Calculated elastic constant C44 and longitudinal speed of sound are given for 16 crystals that contain zinc. The calculations were done with SevenNet-l3i5 in SevenNet.

| crystal | structure | C44 (GPa) | longitudinal speed of sound (km/s) |
|---|---|---|---|
| ZnHgAsBr | P3m1 | 4 | 2.1 |
| ZnCd2HgTe4 | P3m1 | 11 | 3.0 |
| ZnHgTeSe | P3m1 | 12 | 3.0 |
| Mg3Zn2Se2S3 | R3m | 15 | 5.0 |
| MgZn2SeS2 | P3m1 | 16 | 4.9 |
| HfZnF6 | Fm-3m | 17 | 5.3 |
| Mg2ZnHgO4 | P4mm | 19 | 4.8 |
| Zn2SeS | P3m1 | 21 | 4.6 |
| ZnCdO2 | P3m1 | 21 | 4.9 |
| Zn7SeS6 | R3m | 25 | 5.0 |
| Zn3Si2GeP6 | P31m | 25 | 5.1 |
| LiZnCu2 | P4/mmm | 45 | 4.4 |
| MgZnGe2O6 | R3 | 47 | 6.9 |
| Sc2ZnO4 | spinel | 80 | 7.4 |
| ZnGa2O4 | spinel | 98 | 6.7 |
| ZnSiO3 | R3c | 107 | 8.6 |

Of all entries, the longitudinal speed of sound of ZnSiO3 is highest (8.6 km/s). That of ZnHgAsBr is lowest (2.1 km/s). On the whole, the elastic constant C44 is higher in crystals whose longitudinal speed of sound is higher. The trend is not without exceptions. One exception is HfZnF6 compared with LiZnCu2: HfZnF6 has the higher longitudinal speed of sound of the two (5.3 km/s against 4.4 km/s), yet its elastic constant C44 is lower (17 GPa against 45 GPa).